Calculated net spin moment per atom and band gap for crystals that contain rubidium

This table collects 11 crystals that contain rubidium. Their net spin moment per atom and band gap were calculated with VASP at the HSE06 level. The geometries going into these calculations come from a prior relaxation with r2SCAN. The mean atomic mass is not a calculated result. It follows directly from the formula.

```
crystal      structure  mean atomic mass (u)  net moment per atom (μB)  band gap (eV)
Rb2MnF6          Fm-3m                 37.76                     0.333            5.6
RbFeF4          P4/mmm                 36.22                     0.000            4.8
Rb2ZnNiCl6       P-3m1                 50.77                     0.200            4.3
RbNiCl3       P6_3/mmc                 50.10                     0.400            4.0
RbVBr3        P6_3/mmc                 75.22                     0.600            3.2
RbCoCl3       P6_3/mmc                 50.15                     0.600            3.1
Rb2Co3S4          Fmmm                 52.89                     0.333            2.5
Rb2CuBr2Cl2       Cmce                 66.46                     0.143            2.4
RbCr5S8           C2/m                 42.99                     1.071            1.7
RbV2O5            Pmmn                 33.42                     0.125            1.2
RbMnBi          P4/nmm                116.46                     0.000            1.0
```

We see no clear connection between net spin moment per atom and band gap across these crystals.